# Crystals that contain bismuth: calculated volume per atom and formation energy

Below are 12 crystals that contain bismuth. For each one, unnamed-code calculations at the PBEsol level give the volume per atom and formation energy shown.

```
crystal	volume per atom (Å³)	formation energy (eV/atom)
TaGaCd2Bi4 (Pmm2)	34.450	0.466
Sn2Bi2Te5 (Cm)	33.613	-0.200
GaInBiSb (R3m)	33.165	0.015
Th5Bi3 (P6_3/mcm)	30.809	-0.446
Bi2Se (P-3m1)	30.048	-0.166
In3BiS6 (P2_1/m)	22.981	-0.536
ZrZn4Bi2As2 (P4/mmm)	22.427	-0.034
FeBi2 (I4/mcm)	22.186	0.277
Sc2BiP (P6_3/mmc)	21.651	-1.148
Bi4SbIO4 (C2/m)	20.356	-0.904
Ba2VBiO6 (Pm)	18.150	-2.195
TaNbBi2O10 (Pm)	15.047	-1.682
```

Sort the table by formation energy, and the volume per atom mostly increases along with it. FeBi2 and Sn2Bi2Te5 go against the tendency. The formation energy of FeBi2 is higher (0.277 eV/atom, compared with -0.200 eV/atom), and still its volume per atom is smaller: 22.186 Å³ compared with 33.613 Å³.